Below you will find band gaps of 8 crystals that contain barium. The numbers come from optB88-vdW calculations run in SIESTA. All structures used here come from an earlier relaxation with PBEsol. Unlike the other columns, mean atomic mass follows from the chemical formula alone.

| crystal | structure | mean atomic mass (u) | band gap (eV) |
|---|---|---|---|
| BaNiSe2 | R-3m | 88 | 0.46 |
| BaSi | Cmcm | 83 | 0.00 |
| Ba2CdHgO4 | P4/mmm | 81 | 0.00 |
| Ba2In2O5 | Ima2 | 65 | 1.04 |
| BaZnSO | Cmcm | 63 | 2.31 |
| Ba2ZrTiO6 | Amm2 | 51 | 2.77 |
| Ba2CaTi4PbO12 | I4mm | 45 | 1.80 |
| BaCaTi2O6 | P4mm | 37 | 1.78 |

Sorting by band gap mostly sorts by mean atomic mass in reverse: crystals with a larger band gap generally show a lower mean atomic mass. Compare BaZnSO with BaCaTi2O6: BaZnSO has the larger band gap, 2.31 eV against 1.78 eV, and still its mean atomic mass is higher, 63 u against 37 u.